The table below gives the density of states near the Fermi level, volume per atom and density of 13 crystals of space group R-3m, calculated with PBE in VASP.

```
crystal,DOS within 0.2 eV of the Fermi level (states/eV per atom),volume per atom (Å³),density (g/cm³)
Mg2ZnPt3,0.4,17.0,11.4
PtIr,1.4,15.0,21.4
Li2Cd4NiPt,0.4,16.9,8.8
ZnGeSe2,0.1,21.1,5.8
LiY3Cd2Pd2,0.9,24.1,6.1
Hf2Ti3C5,0.2,11.2,8.3
Li4Tl2CS,0.3,18.3,5.5
Nb5Al2C3,0.3,14.0,6.6
Li4Tl2SeC,0.3,19.2,5.7
NiRuSi4,0.3,14.3,5.3
ZrHfSe4,0.3,22.3,7.3
Ni3Ag2P,0.7,13.2,8.9
NaNbO2,0.4,11.2,5.5
```

In this table there is no clear relation between density and volume per atom. Recall the relation we use throughout: density equals mean atomic mass over volume per atom. If the mass is in u and the volume in Å³, the factor 1.6605 converts the result to g/cm³. The mean volume per atom is 20.9 Å³ for the 3 crystals that contain selenium and 15.5 Å³ for all the others.

Keep in mind that PBE tends to give slightly larger volumes than measured, which makes the densities slightly too low. It is worth remembering that these calculations do not settle whether the crystals can be made. Several of them may exist only on paper.